We computed mean nearest-neighbour distance and bulk modulus with PET-OMAD-S in UPET 0.3.1 for 14 crystals of 5 elements, and the table gives the results. The formula alone gives the mean atomic mass, so that column does not depend on the calculations.

```
crystal          structure  mean nearest-neighbour distance (Å)  bulk modulus (GPa)  mean atomic mass (u)
ZnHgSnSeS3              P1                               2.3880               30.83                 79.98
AlAgSiTe3Se             P1                               2.4733               32.50                 89.24
Mg4Cd4TeSe3S4         Imm2                               2.5187               50.32                 64.98
Al3Ga2In4Sb3As6         Cm                               2.5416               53.36                 83.03
Al2GaInSb2As2           Pm                               2.5350               54.35                 78.98
AlGaAg2Se2S2           P-4                               2.3797               62.87                 66.81
Zn2Cd2HgSeS4            Cm                               2.4145               62.92                 76.34
AlGa2In3As3P3           Cm                               2.4718               64.07                 69.05
Al2Ga2InAs3P2           Pm                               2.4159               68.04                 59.49
SrCa3Zn2W2O12           P1                               2.0223              146.65                 44.91
ScAlGaIn3N6             Cm                               2.0001              148.35                 47.51
Sc2AlGaIn2N6            Cm                               1.9863              151.77                 41.69
Sc4AlGa2InN8          P2/m                               2.1286              180.32                 35.82
ZrHf3Ti2C3N3          P31m                               2.1931              228.30                 66.71
```

Of all entries, ZrHf3Ti2C3N3 has the highest bulk modulus, at 228.30 GPa, and ZnHgSnSeS3 the lowest, at 30.83 GPa. There is a clear tendency in the table for a higher mean atomic mass to come with a lower bulk modulus. Look at Zn2Cd2HgSeS4 and Mg4Cd4TeSe3S4 to see that the rule is not strict: Zn2Cd2HgSeS4 has a higher mean atomic mass (76.34 u against 64.98 u), but a higher bulk modulus (62.92 GPa against 50.32 GPa). Taking the 4 crystals that contain nitrogen on their own gives a mean bulk modulus of 177.19 GPa, against 62.59 GPa for the others. For AlGaAg2Se2S2 the mean atomic mass is 66.81 u, for ZrHf3Ti2C3N3 it is 66.71 u, which is nearly the same. The bulk modulus, however, is 62.87 GPa for AlGaAg2Se2S2 and 228.30 GPa for ZrHf3Ti2C3N3. Keep in mind that some of these crystals exist only on paper, and calculations like these cannot show whether all of them can be made.